# Maximum atomic spin moment and density of states near the Fermi level for a set of point defects in crystals that contain phosphorus

With PBEsol in the unnamed code, the maximum atomic spin moment and density of states near the Fermi level were calculated for 17 point defects in crystals that contain phosphorus. The table collects the results.

| crystal | crystal structure | defect | max. spin moment of an atom (μB) | DOS within 0.4 eV of the Fermi level (states/eV per atom) |
|---|---|---|---|---|
| SrRuP2O8 | C2/m | Si-doped, cell of 36 atoms | 1.304 | 0.23 |
| MnPt5P | P4/mmm | P interstitial, cell of 29 atoms | 3.882 | 0.40 |
| InP | rock salt | 25% Fe | 1.985 | 0.68 |
| LiNiP2O7 | C2 | P vacancy, cell of 32 atoms | 1.084 | 0.23 |
| MnCoP | Pnma | 25% B | 2.496 | 0.69 |
| Mn2CoNiP2 | P2_1/m | 25% Fe | 2.296 | 0.65 |
| CsMn2P2 | I4/mmm | P vacancy, cell of 24 atoms | 2.332 | 0.67 |
| MnP | Pnma | P-on-Mn antisite, cell of 32 atoms | 1.412 | 0.74 |
| LaRu4P12 | Im-3 | Mn-doped, cell of 34 atoms | 1.620 | 0.26 |
| MnNiP | P-62m | P vacancy (next to 3 Mn and 6 Ni), cell of 26 atoms | 3.039 | 0.63 |
| FeP | Pnma | Se-doped, +4.5% biaxial strain in the (001) plane, cell of 32 atoms | 0.768 | 0.58 |
| MnFeP2 | Pmn2_1 | Mn vacancy, cell of 31 atoms | 0.804 | 0.67 |
| BaMn2P2 | I4/mmm | As-doped, cell of 25 atoms | 1.404 | 0.71 |
| CaZnNiP2 | I-4m2 | Fe-doped, cell of 25 atoms | 1.121 | 0.43 |
| Cr2WP3 | P-6m2 | Fe-doped, cell of 24 atoms | 1.175 | 0.55 |
| Fe3P | I-4 | Fe-on-P antisite, cell of 32 atoms | 2.083 | 1.04 |
| SrHfP2 | R-3m | Eu-doped, cell of 28 atoms | 6.546 | 0.34 |

In this table, density of states near the Fermi level and maximum atomic spin moment show no clear relation. At the top end of the maximum atomic spin moment range stands Eu-doped SrHfP2 with 6.546 μB. The bottom end is Se-doped FeP with 0.768 μB.